### Crystals of four elements, with calculated volume per atom, density, minimum direct gap and formation energy

Calculations with PBE in GPAW 26.7.0 gave the volume per atom, density, minimum direct gap and formation energy of the 10 crystals of four elements listed here.

| crystal | structure | volume per atom (Å³) | density (g/cm³) | minimum direct gap (eV) | formation energy (eV/atom) |
|---|---|---|---|---|---|
| LiMgAlF6 | P312 | 10.34 | 3.073 | 7.450 | -3.3794 |
| KScZn2F8 | Cm | 14.38 | 3.530 | 4.551 | -2.8390 |
| CsNa2BO3 | Pmmn | 15.01 | 3.757 | 3.387 | -1.9287 |
| NaTi2BiO6 | P4mm | 13.34 | 5.275 | 2.479 | -2.4067 |
| K2CaZrO4 | F-43m | 26.90 | 2.110 | 1.569 | -2.2814 |
| Li2Zn2AsP | R3m | 16.79 | 4.129 | 0.925 | -0.5378 |
| Mg3Si2SnN6 | P31m | 12.02 | 3.821 | 0.434 | -0.6275 |
| Cs2Na2PBr | P4mm | 36.86 | 3.173 | 0.425 | -0.7778 |
| Al2BSbAs2 | I-4m2 | 22.11 | 4.210 | 0.294 | 0.0423 |
| Rb2Ge2I3Cl3 | Pmmm | 36.23 | 3.681 | 0.236 | -1.0960 |

The table showed a tendency for crystals of larger minimum direct gap to have a smaller volume per atom. Compared with Mg3Si2SnN6, CsNa2BO3 had a larger minimum direct gap, 3.387 eV against 0.434 eV, but a larger volume per atom, 15.01 Å³ against 12.02 Å³, contrary to the tendency. Cs2Na2PBr showed the largest volume per atom in the table (36.86 Å³), while the smallest volume per atom, 10.34 Å³, was found for LiMgAlF6.